Crystals of three elements: density, density of states near the Fermi level and formation energy

Listed below are 10 crystals of three elements together with their density, density of states near the Fermi level and formation energy, as obtained from calculations with PBE in VASP. The mean atomic mass in the table is not a calculated result but follows directly from the chemical formula.

| crystal | structure | mean atomic mass (u) | density (g/cm³) | DOS within 0.2 eV of the Fermi level (states/eV per atom) | formation energy (eV/atom) |
|---|---|---|---|---|---|
| NiCuSe2 | P3m1 | 70.05 | 5.85 | 1.0 | −0.14 |
| BaCa3S | Pm-3m | 57.92 | 2.46 | 1.0 | −0.63 |
| Nb2SiC | Pmmn | 56.48 | 6.57 | 0.6 | −0.37 |
| CoNi3Ge4 | R3 | 65.69 | 8.37 | 0.6 | −0.17 |
| Cr3AlB4 | Pmmm | 28.28 | 5.38 | 0.5 | −0.44 |
| CoAuGe2 | Pmn2_1 | 100.29 | 10.41 | 0.4 | 0.01 |
| HfTi4N5 | Immm | 44.00 | 7.25 | 0.4 | −1.73 |
| AgBiSe2 | P4/mmm | 118.70 | 7.74 | 0.3 | −0.17 |
| CrGeTe2 | Pnnm | 94.96 | 6.15 | 0.3 | 0.01 |
| Al3CuPt | P3m1 | 67.91 | 7.14 | 0.2 | −0.60 |

The data suggest that mean atomic mass and formation energy are linked, in the sense that a higher formation energy is mostly found together with a higher mean atomic mass. Against this tendency, BaCa3S has a higher mean atomic mass than Cr3AlB4 (57.92 u and 28.28 u) but a lower formation energy (−0.63 eV/atom and −0.44 eV/atom). A comparison of group means shows that the 3 crystals that contain germanium average −0.05 eV/atom in formation energy, and the others −0.58 eV/atom.